### Electron affinity, minimum direct gap and ionisation energy for films that contain sulfur

This table gives the electron affinity, minimum direct gap and ionisation energy of 16 films that contain sulfur. Every value was computed with HSE06@PBE using GPAW. Geometries come from an earlier relaxation with LDA.

```
crystal,crystal structure,film,electron affinity (eV),minimum direct gap (eV),ionisation energy (eV)
Zn4SeS3(11-20),P3m1,5.7 Å,2.993,3.8,6.83
Mg2SeS(11-20),R3m,10.1 Å,2.894,3.9,6.83
BeGaAgS3(100),P-1,14.6 Å,5.182,1.7,6.83
MgS(10-10),P6_3mc,10.3 Å,3.192,3.7,6.80
Zn2SeS(11-20),P3m1,5.8 Å,3.119,3.6,6.66
Ag3AuS2(0001),R32,8.2 Å,4.671,2.0,6.63
ZrSnS4(110),Imma,5.1 Å,4.660,1.9,6.57
In2S3(0001),R-3c,5.8 Å,4.100,2.4,6.46
AlInS3(10-10),P6_3/mmc,10.2 Å,4.361,2.0,6.37
NaAg2SbS4(100),I-42m,12.1 Å,4.136,2.1,6.16
ZrSO(001),P2_13,5.6 Å,2.529,3.7,6.01
Na2S(110),antifluorite,11.3 Å,2.062,3.4,5.33
Pb2SeS(11-20),R3m,6.3 Å,3.873,1.3,4.74
K2PtS2(010),Immm,6.9 Å,2.223,2.7,4.67
PbS(001),rock salt,8.8 Å,3.229,1.4,4.60
K2S(111),antifluorite,4.2 Å,1.082,3.0,3.89
```

Among all entries, Mg2SeS(11-20) shows the largest minimum direct gap (3.9 eV) and Pb2SeS(11-20) the smallest (1.3 eV). Across the table, minimum direct gap mostly falls as electron affinity increases, so a larger electron affinity tends to mean a smaller minimum direct gap. Consider Zn4SeS3(11-20) and K2S(111). Although the electron affinity of Zn4SeS3(11-20) is larger (2.993 eV against 1.082 eV), its minimum direct gap is larger: 3.8 eV against 3.0 eV. The comparison of MgS(10-10) with K2PtS2(010) runs against the tendency too: electron affinity is 3.192 eV for MgS(10-10) and 2.223 eV for K2PtS2(010), so MgS(10-10) has the larger electron affinity, but minimum direct gap is 3.7 eV for MgS(10-10) and 2.7 eV for K2PtS2(010), which makes it larger for MgS(10-10). MgS(10-10) and PbS(001) have nearly the same electron affinity (3.192 eV and 3.229 eV) but clearly different minimum direct gap: 3.7 eV against 1.4 eV.